The table lists 6 crystals that contain indium with their Debye temperature, maximum zone-centre phonon frequency without LO shift and density. All values were calculated with PBEsol in the unnamed plane-wave code.

```
crystal     structure  elastic Debye temperature (K)  max. phonon at Γ, no LO shift (cm⁻¹)  density (g/cm³)
InMoO4           Cmmm                         517.64                                   775            6.338
GaInF6            R-3                         349.36                                   610            4.656
Al2In3As5        Imm2                         281.67                                   342            4.966
AlInBSb3           Cm                         272.86                                   537            5.424
In6SbAs5         P3m1                         224.93                                   220            5.608
LuIn3      Cu3Au type                         204.14                                   143            9.324
```

The Debye temperature is highest for InMoO4 (517.64 K) and lowest for LuIn3 (204.14 K). Crystals with a higher Debye temperature mostly have a higher maximum zone-centre phonon frequency without LO shift as well. Compare Al2In3As5 with AlInBSb3. The Debye temperature is 281.67 K for Al2In3As5 and 272.86 K for AlInBSb3. The maximum zone-centre phonon frequency without LO shift is 342 cm⁻¹ for Al2In3As5 and 537 cm⁻¹ for AlInBSb3, so it is lower for the crystal with the higher Debye temperature.